Below are 16 crystals of space group I4_1/amd. Their formation energy and minimum direct gap were calculated with r2SCAN. The program was GPAW 26.7.0. The mean atomic mass is not a result of the calculations. It follows from the formula.

| crystal | formation energy (eV/atom) | minimum direct gap (eV) | mean atomic mass (u) |
|---|---|---|---|
| TiO2 | −3.304 | 2.9 | 27 |
| ScAsO4 | −2.440 | 4.6 | 31 |
| ZrO2 | −3.723 | 4.7 | 41 |
| SrCu2O2 | −1.499 | 2.1 | 49 |
| ZrS2 | −1.738 | 1.2 | 52 |
| BiVO4 | −2.086 | 2.8 | 54 |
| HfSiS4 | −1.177 | 2.2 | 56 |
| MgHfN2 | −1.678 | 1.2 | 58 |
| CsReO4 | −2.066 | 4.6 | 64 |
| BaWO4 | −2.832 | 4.9 | 64 |
| HfZnN2 | −1.107 | 2.2 | 68 |
| HfO2 | −3.761 | 5.3 | 70 |
| Cu2PbO2 | −0.672 | 1.2 | 73 |
| ZrSe2 | −1.443 | 0.6 | 83 |
| BaAu2O2 | −1.216 | 2.0 | 113 |
| NaBiTe2 | −0.595 | 0.6 | 122 |

Compare the formation energy with the minimum direct gap. Where the formation energy is higher, the minimum direct gap tends to be smaller. Compare HfSiS4 with ZrS2. HfSiS4 has a formation energy of −1.177 eV/atom, ZrS2 one of −1.738 eV/atom. Still, HfSiS4 has a larger minimum direct gap, with 2.2 eV against 1.2 eV. HfZnN2 and MgHfN2 also depart from the tendency: HfZnN2 has the higher formation energy (−1.107 eV/atom against −1.678 eV/atom), yet its minimum direct gap is larger (2.2 eV against 1.2 eV). Split the table into two groups. The 10 crystals that contain oxygen have a mean minimum direct gap of 3.5 eV. The rest have a mean of 1.3 eV.